## Density and volume per atom for a set of crystals of space group R-3m that contain carbon

The density and volume per atom given here for 17 crystals of space group R-3m that contain carbon came from SevenNet-l3i5 calculations run in SevenNet. The column of mean atomic mass was derived from the chemical formula alone and was not calculated.

| crystal | mean atomic mass (u) | density (g/cm³) | volume per atom (Å³) |
|---|---|---|---|
| Hf5CN4 | 96 | 13.4 | 11.9 |
| Hf5C2N3 | 96 | 13.2 | 12.1 |
| Hf4C3N | 96 | 12.8 | 12.4 |
| Hf2Ta2NbC5 | 87 | 12.3 | 11.8 |
| Hf3TiC4 | 79 | 10.9 | 12.0 |
| La2HC | 73 | 6.0 | 20.0 |
| In2CO | 64 | 7.6 | 14.0 |
| Y2C | 63 | 4.5 | 23.1 |
| Nb2CO | 53 | 7.7 | 11.6 |
| Zr5C2N3 | 52 | 6.9 | 12.6 |
| VMoC2 | 43 | 7.2 | 9.8 |
| Zr2V2C3N | 42 | 6.4 | 10.9 |
| Zr2Ti2C3N | 41 | 5.9 | 11.5 |
| ZrTiC2 | 41 | 5.8 | 11.7 |
| TiCrC2 | 31 | 5.6 | 9.2 |
| TiVC2 | 31 | 5.3 | 9.6 |
| ScTiC2 | 29 | 4.3 | 11.4 |

Where the volume per atom was larger, the mean atomic mass was mostly higher too. Y2C and Hf5CN4 did not fit this. The volume per atom of Y2C was larger (23.1 Å³ against 11.9 Å³), but its mean atomic mass, 63 u, was lower than the 96 u of Hf5CN4. Averaged over the 3 crystals that contain vanadium, the volume per atom was 10.1 Å³. For the remaining crystals the mean was 13.2 Å³. The volume per atom was about the same for Hf4C3N (12.4 Å³) and Zr5C2N3 (12.6 Å³), while the mean atomic mass was not: 96 u for Hf4C3N, 52 u for Zr5C2N3.